## Table of maximum zone-centre phonon frequency without LO shift and minimum direct gap for crystals of two elements

We calculate the maximum zone-centre phonon frequency without LO shift and minimum direct gap of 7 crystals of two elements with PBEsol in the unnamed code, and the table below gives the results.

```
crystal  structure  max. phonon at Γ, no LO shift (cm⁻¹)  minimum direct gap (eV)
V2O5          Pmmn                               1033.64                      2.1
GeF2          Pnma                                509.93                      4.0
Si13Sn          R3                                500.56                      1.3
RuS2          Pa-3                                438.54                      0.7
GaAs      wurtzite                                263.39                      0.4
In2Se3      I4_1md                                241.66                      1.3
NaI      rock salt                                118.23                      3.6
```

Sorting by maximum zone-centre phonon frequency without LO shift leaves the minimum direct gap without a clear pattern. The minimum direct gap is largest for GeF2, at 4.0 eV, and smallest for GaAs, at 0.4 eV. We find nearly the same maximum zone-centre phonon frequency without LO shift for GeF2 and Si13Sn, 509.93 cm⁻¹ and 500.56 cm⁻¹, while their values of minimum direct gap, 4.0 eV and 1.3 eV, differ clearly.